### Calculated defect formation energy and maximum shift of a host atom, aluminium vacancies

Runs in Quantum ESPRESSO with PBE gave the defect formation energy and maximum shift of a host atom of the 11 aluminium vacancies listed in the table.

| crystal | crystal structure | defect | defect formation energy (eV) | max. shift of a host atom (Å) |
|---|---|---|---|---|
| LiAlS2 | P3m1 | Al vacancy, cell of 35 atoms | 4.805 | 0.464 |
| Sc2AlN3 | P-3m1 | Al vacancy, cell of 47 atoms | 7.725 | 0.121 |
| V3Al | Pm-3n | Al vacancy, cell of 31 atoms | 3.096 | 0.035 |
| Al4SbPN2 | Pm | Al vacancy (site 1 of 4), cell of 31 atoms | 0.707 | 0.358 |
| La2CrAlO6 | R-3 | Al vacancy, cell of 39 atoms | 6.538 | 0.189 |
| AlGa2As2P | I-4m2 | Al vacancy, +2% biaxial strain in the (001) plane, cell of 29 atoms | 3.917 | 0.205 |
| LaYAl2O6 | R32 | Al vacancy, cell of 39 atoms | 11.542 | 0.621 |
| Al2PN | P3m1 | Al vacancy (4-fold site), cell of 35 atoms | 2.445 | 0.464 |
| Y2ScAlN4 | P2/m | Al vacancy, cell of 31 atoms | 6.984 | 0.195 |
| Al2RhRu | Pm | Al vacancy (site 6 of 6), cell of 23 atoms | 4.236 | 0.058 |
| Ti6AlTlN2 | Fm-3m | Al vacancy, cell of 39 atoms | 2.590 | 0.057 |

The Al vacancy in LaYAl2O6 came out with the largest maximum shift of a host atom (0.621 Å), while the Al vacancy in V3Al had the smallest maximum shift of a host atom (0.035 Å). Across these crystals, the defect formation energy showed no clear dependence on the maximum shift of a host atom.